For 10 point defects in crystals that contain titanium, we worked out the gap between filled and empty levels and defect formation energy. The method was r2SCAN, and the program was GPAW 26.7.0. The table shows the values.

```
crystal     crystal structure                                             defect  gap between filled and empty levels (eV)  defect formation energy (eV)
ZrTi3O8                  Cmmm         Ti vacancy (site 2 of 2), cell of 23 atoms                                       0.0                          16.2
Ti2Si3C5                 P3m1         Si vacancy (site 1 of 3), cell of 29 atoms                                       0.0                           7.3
ZrHf2TiO8               I-42m          O vacancy (4-fold site), cell of 23 atoms                                       0.8                           5.9
Mg2TiGeO6                  R3  Ge-on-Mg antisite (site 2 of 2), cell of 40 atoms                                       1.4                           5.5
ZrTi2GeO8                  Pm  Ge-on-Ti antisite (site 2 of 2), cell of 24 atoms                                       3.6                           4.8
Ti2Pt2SiGe                R3m                       Si vacancy, cell of 23 atoms                                       0.0                           4.1
BaTiSi3O9               P-6c2                   H interstitial, cell of 29 atoms                                       0.1                           1.6
TiSiO4                  F-43m                Si-on-Ti antisite, cell of 24 atoms                                       4.1                           1.2
Ti5SiN8                   I-4                   H interstitial, cell of 29 atoms                                       0.0                           0.3
Ti3Al                P6_3/mmc                   N interstitial, cell of 25 atoms                                       0.0                          −3.9
```

In this table, the gap between filled and empty levels and the defect formation energy do not seem to be related. Taking only the 6 crystals that contain oxygen, the mean gap between filled and empty levels is 1.7 eV. Taking all the others, it is 0.0 eV.

Each defect is neutral. Its energy is for atoms taken from or given to the pure elements.